**Computed values for crystals that contain nickel: volume per atom, Poisson's ratio and Young's modulus**

The following table contains the volume per atom, Poisson's ratio and Young's modulus of 14 crystals that contain nickel. None of the values are measured. They were obtained from calculations with PBEsol in GPAW. The mean atomic mass comes straight from the formula. It is not an output of the calculations.

| crystal | structure | mean atomic mass (u) | volume per atom (Å³) | Poisson's ratio | Young's modulus (GPa) |
|---|---|---|---|---|---|
| NiIr | P4/mmm | 125.46 | 12.28 | 0.2949 | 380.65 |
| NiIrRu2 | P-6m2 | 113.26 | 12.92 | 0.2985 | 386.62 |
| ScNiBi | half-Heusler | 104.21 | 19.48 | 0.2505 | 153.09 |
| Ni3Pd | Cu3Au type | 70.62 | 11.56 | 0.3111 | 247.07 |
| NiGe2 | fluorite | 67.98 | 15.18 | 0.3711 | 97.49 |
| MnNi6Sn | Fm-3m | 65.73 | 11.66 | 0.3050 | 227.97 |
| AlNiRu | P3m1 | 62.25 | 12.63 | 0.3070 | 246.64 |
| MnGaNi2 | Heusler | 60.51 | 11.74 | 0.3925 | 119.10 |
| CoNi | P4/mmm | 58.81 | 10.46 | 0.2815 | 313.24 |
| FeNi3 | Cu3Au type | 57.98 | 10.67 | 0.2926 | 281.03 |
| K2NiAs2 | Cmcm | 57.35 | 25.67 | 0.2632 | 33.46 |
| LiGa2Ni | Heusler | 51.27 | 12.52 | 0.2814 | 138.19 |
| Al2Ni | antifluorite | 37.55 | 14.94 | 0.3023 | 143.58 |
| NiF2 | rutile | 32.23 | 10.90 | 0.3577 | 108.54 |

Now compare Poisson's ratio and volume per atom. In this table there is no clear relation between them.